The table below lists the band gap, density and mean nearest-neighbour distance of 15 crystals of space group P2, calculated with PBE+D3(BJ) in VASP 6.6.1. Keep in mind that the mean atomic mass comes straight from the formula, not from the calculations.

| crystal | band gap (eV) | mean atomic mass (u) | density (g/cm³) | mean nearest-neighbour distance (Å) |
|---|---|---|---|---|
| Zn2AsBr | 0.46 | 71.40 | 5.2 | 2.418 |
| YTaCl8 | 2.01 | 55.35 | 3.3 | 2.388 |
| TaAsCl8 | 2.27 | 53.95 | 3.3 | 2.314 |
| TiBr3Cl | 1.74 | 64.61 | 3.8 | 2.387 |
| TeSe | 0.00 | 103.29 | 6.1 | 2.610 |
| TeSe5 | 0.20 | 87.08 | 5.7 | 2.490 |
| HfTiCl8 | 2.36 | 51.00 | 3.2 | 2.317 |
| ZrTiSn2S8 | 0.26 | 52.75 | 4.1 | 2.474 |
| HfTiBr8 | 1.73 | 86.56 | 4.7 | 2.478 |
| Ta2InBiSe8 | 0.00 | 109.79 | 7.4 | 2.618 |
| TaInCl8 | 2.62 | 57.94 | 3.5 | 2.344 |
| NbSbCl8 | 1.48 | 49.83 | 2.9 | 2.371 |
| ZrHfI4Cl4 | 1.91 | 91.91 | 4.5 | 2.561 |
| ZrTiCl8 | 2.45 | 42.27 | 2.7 | 2.326 |
| ZrHfBr8 | 2.78 | 90.89 | 4.7 | 2.544 |

Of all the crystals listed, Ta2InBiSe8 comes out with the largest mean nearest-neighbour distance (2.618 Å), while TaAsCl8 has the smallest (2.314 Å). Crystals with a higher mean atomic mass mostly have a larger mean nearest-neighbour distance as well. TaAsCl8 does not fit this tendency. Its mean atomic mass is higher than that of NbSbCl8 (53.95 u against 49.83 u), yet its mean nearest-neighbour distance is smaller (2.314 Å against 2.371 Å). TiBr3Cl and ZrTiSn2S8 are a further exception. TiBr3Cl has the higher mean atomic mass (64.61 u against 52.75 u), yet its mean nearest-neighbour distance is smaller (2.387 Å against 2.474 Å).